Here are 9 crystals of space group P2/m that contain nickel with their formation energy and net spin moment per atom. The values were calculated with r2SCAN, using VASP. Only the mean atomic mass is not a calculated value here. It is taken from the formula of each crystal.

\begin{tabular}{lrrr}
\hline
crystal & formation energy (eV/atom) & net moment per atom (μB) & mean atomic mass (u) \\
\hline
TiAl8CoNi4 & -0.5578 & 0.134 & 39.8 \\
Al7Co3Ni2Pt2 & -0.7434 & 0.255 & 62.4 \\
CoNiPdPt & -0.0261 & 0.865 & 104.8 \\
CrNiPdPt & -0.0453 & 1.106 & 103.0 \\
FeNiPdPt & -0.1219 & 1.155 & 104.0 \\
MnNiPdPt & -0.2888 & 1.340 & 103.8 \\
Fe3Co2Ni7 & -0.1162 & 1.437 & 58.0 \\
MnFe2Co2Ni7 & -0.1295 & 1.456 & 57.9 \\
Mn3Co2Ni7 & -0.1607 & 1.610 & 57.8 \\
\hline
\end{tabular}

Of the crystals in the table, Mn3Co2Ni7 has the largest net spin moment per atom (1.610 μB) and TiAl8CoNi4 the smallest net spin moment per atom (0.134 μB). If you sort the crystals by net spin moment per atom, the mean atomic mass jumps around without any clear trend. Averaged over the 3 crystals that contain manganese, the net spin moment per atom is 1.469 μB. For the remaining crystals the mean is 0.825 μB.